# Crystals of space group P1 that contain oxygen: calculated density and volume per atom

This table holds calculated values, not measured ones: the density and volume per atom of 14 crystals of space group P1 that contain oxygen, obtained with PET-MAD-S 1.6 in UPET 0.3.1. The mean atomic mass is not a result of the calculations. It follows from the formula.

```
crystal      density (g/cm³)  volume per atom (Å³)  mean atomic mass (u)
TiO2                   1.754                  25.2                  26.6
SiGeSn2O8              3.595                  17.9                  38.8
SiGeSnO6               4.001                  14.5                  35.0
ZrHf3O8                8.976                  11.6                  62.9
Zr2HfTiO8              6.515                  11.4                  44.7
Zr3WO8                 7.135                  11.4                  48.8
Zr2HfGeO8              6.916                  11.2                  46.8
Hf2NbWO8               9.544                  11.0                  63.5
HfTi7O16               4.836                  11.0                  32.1
ScAlGa6O12             5.312                  10.7                  34.1
Li4H4SeSO10            2.358                  10.7                  15.1
ZrW3O8                10.102                  10.6                  64.2
ZrTi3O8                4.813                  10.4                  30.2
BPO4                   2.932                  10.0                  17.6
```

I find the largest volume per atom for TiO2, 25.2 Å³, and the smallest for BPO4, 10.0 Å³. There is no clear tendency linking the volumes per atom and the mean atomic masses of these crystals. A similar volume per atom does not guarantee a similar mean atomic mass. ZrW3O8 has 10.6 Å³ and ZrTi3O8 has 10.4 Å³, but their mean atomic masses are 64.2 u and 30.2 u.